# Shear modulus and Debye temperature of crystals of four elements

This brief collects calculated values of shear modulus and Debye temperature for 9 crystals of four elements. All calculations were done with SevenNet-l3i5 in SevenNet.

```
crystal     structure  shear modulus (GPa)  elastic Debye temperature (K)
HfZn2SnO6          R3                   70                          450.3
YCd4BiO4       P4/mmm                   18                          200.5
CsAlSiO4           P1                   29                          367.7
Th2AsPTe2       P-4m2                   23                          185.4
YSc4GaN6         P2/m                  114                          695.6
SiGe2PbO8          P2                   65                          473.4
Fe2CoNi3B6       Amm2                   81                          567.1
RbKCa2F6        Fm-3m                   26                          379.5
K2NbSbO6         Amm2                   90                          599.6
```

Crystals with a higher shear modulus tend to have a higher Debye temperature as well. One exception is HfZn2SnO6. Its shear modulus of 70 GPa is higher than the 65 GPa of SiGe2PbO8, but its Debye temperature, 450.3 K, is lower than that of SiGe2PbO8, 473.4 K. Of all entries, YCd4BiO4 shows the lowest shear modulus, 18 GPa, while YSc4GaN6 shows the highest, 114 GPa.